### Calculated volume per atom, minimum optical phonon frequency and density of crystals that contain nickel

Each of the 6 crystals that contain nickel below was calculated with optB86b-vdW in VASP 6.6.1, and the table gives the resulting volume per atom, minimum optical phonon frequency and density.

| crystal | structure | volume per atom (Å³) | min. optical phonon at Γ (cm⁻¹) | density (g/cm³) |
|---|---|---|---|---|
| Co2NiSn | P4/mmm | 12.664 | 106 | 9.679 |
| NiCuPdSn | Pmmm | 14.318 | 107 | 10.072 |
| NiPt2Sn | P4/mmm | 15.296 | 73 | 15.403 |
| Ni2Si | antifluorite | 12.346 | 241 | 6.522 |
| HfNiSi | half-Heusler | 15.885 | 241 | 9.243 |
| NiAu2Sn | P4/mmm | 16.858 | 21 | 14.070 |

On the whole, the density falls as the minimum optical phonon frequency rises: where the minimum optical phonon frequency is higher, the density tends to be lower. Compare NiCuPdSn and Co2NiSn: the minimum optical phonon frequency is 107 cm⁻¹ for NiCuPdSn and 106 cm⁻¹ for Co2NiSn, while the density is 10.072 g/cm³ and 9.679 g/cm³. So here the higher minimum optical phonon frequency goes with the higher density. The highest density in the set belongs to NiPt2Sn at 15.403 g/cm³, the lowest to Ni2Si at 6.522 g/cm³.